Below are calculated electron affinity, minimum direct gap and ionisation energy for 9 films that contain phosphorus. Method: HSE06@PBE, program: GPAW. These runs start from structures that r2SCAN had already relaxed.

| crystal | crystal structure | film | electron affinity (eV) | minimum direct gap (eV) | ionisation energy (eV) |
|---|---|---|---|---|---|
| AlPO4(110) | C222_1 | 10.2 Å | 2.28 | 7.2 | 9.4 |
| Al2AsP(110) | Pmn2_1 | 10.2 Å | 3.49 | 2.6 | 5.9 |
| GaInP2(11-20) | R3m | 6.0 Å | 4.52 | 1.4 | 5.7 |
| BP(10-10) | wurtzite | 8.3 Å | 4.06 | 2.6 | 5.6 |
| Ga5As4P(100) | Imm2 | 6.0 Å | 4.60 | 1.1 | 5.5 |
| Ga3As2P(010) | Imm2 | 17.8 Å | 3.81 | 1.9 | 5.3 |
| HgP4(010) | P2_1/c | 7.8 Å | 4.19 | 1.2 | 5.2 |
| Mg3P2(111) | Pn-3m | 13.8 Å | 2.56 | 2.1 | 4.6 |
| Ba2PCl(11-20) | R-3m | 9.2 Å | 1.60 | 1.9 | 3.4 |

The largest electron affinity belongs to Ga5As4P(100) (4.60 eV), the smallest to Ba2PCl(11-20) (1.60 eV). There is a rough inverse trend. A larger electron affinity usually comes with a smaller minimum direct gap. This does not hold for Al2AsP(110) and Ba2PCl(11-20), though: the electron affinity of Al2AsP(110) is larger (3.49 eV compared with 1.60 eV), yet its minimum direct gap is larger than that of Ba2PCl(11-20) (2.6 eV compared with 1.9 eV). Splitting the table: 3 crystals contain gallium, and their mean electron affinity is 4.31 eV, against 3.03 eV for the remaining ones.